# Crystals that contain manganese: maximum atomic spin moment, degree of spin polarisation near the Fermi level and Fermi velocity

The following table gives maximum atomic spin moment, degree of spin polarisation near the Fermi level and Fermi velocity for 7 crystals that contain manganese. These are calculated values, obtained with VASP at the LDA level. All structures were first relaxed at the PBE level.

| crystal | structure | max. spin moment of an atom (μB) | degree of spin polarisation (%) | mean Fermi velocity (×10⁵ m/s) |
|---|---|---|---|---|
| MnCoPdPt | Pmm2 | 3.45 | 31.64 | 2.427 |
| Mn2CoPd | P4/mmm | 3.42 | 48.16 | 2.835 |
| MnFeCoPt | P4mm | 3.40 | 47.08 | 2.510 |
| MnCoNiPd | Pmm2 | 3.27 | 37.94 | 2.227 |
| MnFe2Co | P2/m | 2.16 | 19.43 | 1.951 |
| MnCo2Ni | Pmm2 | 1.69 | 16.32 | 1.649 |
| V2MnFe | P4/mmm | 0.57 | 39.89 | 2.303 |

Crystals whose Fermi velocity is higher mostly show a higher degree of spin polarisation near the Fermi level as well. MnCoPdPt and MnCoNiPd are an exception: the Fermi velocity of MnCoPdPt is higher (2.427 ×10⁵ m/s against 2.227 ×10⁵ m/s), but its degree of spin polarisation near the Fermi level of 31.64 % is lower than that of MnCoNiPd (37.94 %). Splitting the table, the 3 crystals that contain palladium give a mean Fermi velocity of 2.496 ×10⁵ m/s and the others 2.103 ×10⁵ m/s. Calculations of this kind do not show whether all of these crystals can be made, and some exist only on paper.